The values in the following table are lattice parameter a and Fermi velocity for 8 crystals of the CsCl type, all computed with PBE in SIESTA.

```
crystal   a (Å)  mean Fermi velocity (×10⁵ m/s)
GaRu     3.0378                             4.5
BeAu     2.9693                            13.3
ReW      3.1534                             6.2
PbTe     4.0263                             5.9
HgTe     3.7870                             7.5
LiHg     3.2551                            12.6
VMn      2.8778                             5.6
NiSi     2.8366                             6.8
```

Sorting by Fermi velocity does not bring the lattice parameters a into any recognisable order. Of all entries, BeAu shows the highest Fermi velocity (13.3 ×10⁵ m/s) and GaRu the lowest (4.5 ×10⁵ m/s).